### Effective electron mass and mean nearest-neighbour distance, crystals of space group Cm

The table lists effective electron mass and mean nearest-neighbour distance for 9 crystals of space group Cm. All values are calculated with WC in SIESTA.

```
crystal    electron mass (mₑ)  mean nearest-neighbour distance (Å)
Sc2SiGeO7                 2.4                               1.7600
La2SiGeO7                 0.5                               1.8206
Nb2O5                     3.1                               1.9277
Ga4N3F3                   0.2                               1.9554
B2SbAs                    0.3                               2.1345
Mg5SeS4                   0.2                               2.4780
Al6SbAs5                  0.1                               2.4815
Cd5SeS4                   0.1                               2.5389
Mg3CdSe4                  0.2                               2.5998
```

Effective electron mass tends to fall as mean nearest-neighbour distance rises in this table. Against the trend, Mg3CdSe4 has a larger mean nearest-neighbour distance than Al6SbAs5, 2.5998 Å against 2.4815 Å, while its effective electron mass of 0.2 mₑ is larger than the 0.1 mₑ of Al6SbAs5. Mean nearest-neighbour distance hardly separates Nb2O5 and Ga4N3F3 (1.9277 Å, 1.9554 Å), but effective electron mass does (3.1 mₑ, 0.2 mₑ).